Calculated data: transverse speed of sound, volume per atom and Poisson's ratio of 13 crystals that contain nickel. Method: PET-OMat-S. Program: UPET 0.3.1.

| crystal | structure | transverse speed of sound (km/s) | volume per atom (Å³) | Poisson's ratio |
|---|---|---|---|---|
| TiNiIr2Si4 | Pm | 1.5 | 14.1 | 0.4329 |
| In2NiS4 | spinel | 2.0 | 20.9 | 0.3771 |
| Zn2Ni3Pt | C2/m | 2.3 | 12.5 | 0.3459 |
| Ta8NiPt3 | P422 | 2.3 | 17.2 | 0.3193 |
| NiCu7 | Fm-3m | 2.5 | 11.6 | 0.3373 |
| Co3Ni2Cu3 | Pmm2 | 2.8 | 11.2 | 0.3250 |
| Ni2SiGe | Pmn2_1 | 2.8 | 12.9 | 0.3296 |
| VNi3Si3Ge | Pm | 2.9 | 13.0 | 0.3359 |
| TiCoNi2Si4 | Pm | 3.0 | 12.9 | 0.3484 |
| MnCoNi6 | P4/mmm | 3.2 | 11.1 | 0.2846 |
| MgNiF4 | Cmmm | 3.3 | 11.4 | 0.3184 |
| Al4CoNi3 | Im-3m | 3.4 | 11.9 | 0.3122 |
| Al3NiAg | P3m1 | 3.5 | 15.7 | 0.2560 |

Poisson's ratio ranges from 0.2560 for Al3NiAg to 0.4329 for TiNiIr2Si4. The transverse speed of sound mostly runs against the Poisson's ratio. A higher Poisson's ratio tends to mean a lower transverse speed of sound. Compare TiCoNi2Si4 with Ta8NiPt3. TiCoNi2Si4 has the higher Poisson's ratio (0.3484 against 0.3193), but its transverse speed of sound is higher (3.0 km/s against 2.3 km/s).